## Calculated gap between filled and empty levels and distance to the site's neighbours of point defects in crystals that contain strontium

The following table contains calculated gap between filled and empty levels and distance to the site's neighbours for 7 point defects in crystals that contain strontium. The calculations were done with r2SCAN in the unnamed plane-wave code.

| crystal | crystal structure | defect | gap between filled and empty levels (eV) | mean distance to neighbours (Å) |
|---|---|---|---|---|
| BaSrHf2O6 | Imm2 | 16.7% F | 0.000 | 2.2357 |
| SrRuTeO6 | P312 | N-doped, cell of 27 atoms | 0.353 | 1.9347 |
| SrTiO3 | I4/mcm | Re-doped, cell of 40 atoms | 0.427 | 1.9783 |
| Sr3SiO | Imma | Ge-doped, cell of 40 atoms | 0.428 | 3.5769 |
| Sr5TeSe4 | I4/m | As-doped, cell of 40 atoms | 0.476 | 3.2020 |
| SrTe | rock salt | Ba-doped, cell of 32 atoms | 2.156 | 3.4326 |
| Sr2SnO4 | Cmce | Ge-doped, cell of 28 atoms | 3.563 | 1.9238 |

The distances to the site's neighbours show no clear dependence on the gaps between filled and empty levels in this table. Of the crystals in the table, Ge-doped Sr2SnO4 has the largest gap between filled and empty levels (3.563 eV) and BaSrHf2O6 with 16.7% F the smallest (0.000 eV).